This table collects 15 crystals that contain palladium together with their shear modulus and volume per atom. The values come from calculations with EAM, run in LAMMPS. Unlike the other columns, the mean atomic mass is not calculated from the crystal structure but from the formula alone.

```
crystal      structure  shear modulus (GPa)  volume per atom (Å³)  mean atomic mass (u)
AuPd3Pt           Pmmm                   49                  15.1                   142
AuPd2Pt12         C2/m                   57                  15.1                   183
PdPt4             C2/m                   64                  14.9                   177
Pd3Pt2            Immm                   64                  14.7                   142
CoPd2Pt             Cm                   69                  13.8                   117
CoPdPt            Imm2                   71                  13.5                   120
NiPd             Fd-3m                   49                  13.2                    83
Co2PdPt           P4mm                   66                  13.0                   105
Fe2Co2NiPd3       P2/m                   54                  12.8                    76
Ni2PdPt         I4/mmm                   56                  12.8                   105
FeNiPd            Imm2                   45                  12.6                    74
Co3Ni2Pd2          R3m                   56                  12.4                    72
Cu7Pd            Fm-3m                   35                  12.3                    69
Fe2CoNi3Pd2       Pmm2                   52                  12.2                    70
Fe8Co4NiPd3       Pmm2                   44                  12.2                    66
```

The highest shear modulus belongs to CoPdPt (71 GPa), and the lowest to Cu7Pd (35 GPa). Crystals with a higher mean atomic mass mostly have a higher shear modulus as well.

Here is one case that does not fit: the mean atomic mass is 142 u for AuPd3Pt and 105 u for Co2PdPt, while the shear modulus is 49 GPa for AuPd3Pt and 66 GPa for Co2PdPt, so AuPd3Pt has the lower shear modulus of the two. Cu7Pd and Fe2CoNi3Pd2 have nearly the same mean atomic mass (69 u and 70 u), but clearly different values of the shear modulus: 35 GPa and 52 GPa.